## Maximum lasting d-shell moment, maximum instantaneous d-shell moment and band gap of crystals that contain oxygen

For 12 crystals that contain oxygen, the maximum lasting d-shell moment, maximum instantaneous d-shell moment and band gap were calculated with PBEsol+DMFT in w2dynamics and collected in the table below. Before these calculations, all structures were relaxed with r2SCAN+D3(BJ). The calculations assume a paramagnet at 600 K. Mean atomic masses were taken from the formulas, not from the calculations.

| crystal | max. lasting moment of a d shell (μB) | max. instantaneous moment of a d shell (μB) | mean atomic mass (u) | band gap (eV) |
|---|---|---|---|---|
| HfTiO6 (Pm) | 0.000 | 1.159 | 40.29 | 3.43 |
| NiO2 (P6_3mc) | 0.000 | 1.196 | 30.23 | 1.06 |
| PdO2 (CdI2 type) | 0.029 | 1.117 | 46.14 | 1.48 |
| V2O5 (P2_1/m) | 0.061 | 1.463 | 25.98 | 2.38 |
| NbSO (Pm) | 0.121 | 1.592 | 46.99 | 0.00 |
| Nb2SO3 (Pm) | 0.141 | 1.551 | 44.31 | 0.00 |
| Nb2S3O (Pm) | 0.190 | 1.654 | 49.67 | 0.00 |
| NbO2 (Cm) | 0.199 | 1.476 | 41.63 | 0.00 |
| NbO2 (R3m) | 0.308 | 1.491 | 41.63 | 0.00 |
| CuSiO3 (Pmma) | 0.858 | 0.937 | 27.93 | 3.70 |
| CuGeO3 (Pmma) | 0.865 | 0.942 | 36.83 | 3.40 |
| CuSnO3 (Pmma) | 0.922 | 0.969 | 46.05 | 2.09 |

The series CuSiO3 3.70 eV, CuGeO3 3.40 eV, CuSnO3 2.09 eV differed in only one element, taken from successive rows of one group, and its band gap decreased step by step. In most pairs of crystals, the one with the larger maximum instantaneous d-shell moment had the smaller band gap.

Not every pair followed it. HfTiO6 had a larger maximum instantaneous d-shell moment than CuSnO3 (1.159 μB against 0.969 μB), but a band gap of 3.43 eV, which was larger than the 2.09 eV of CuSnO3. Another exception was found for V2O5, which had a larger maximum instantaneous d-shell moment than PdO2 (1.463 μB and 1.117 μB) but a band gap that was larger (2.38 eV and 1.48 eV). The 5 crystals that contain niobium had a mean band gap of 0.00 eV, the others one of 2.51 eV. V2O5 and NbO2 (Cm) had nearly the same maximum instantaneous d-shell moment (1.463 μB and 1.476 μB) but clearly different band gaps (2.38 eV and 0.00 eV).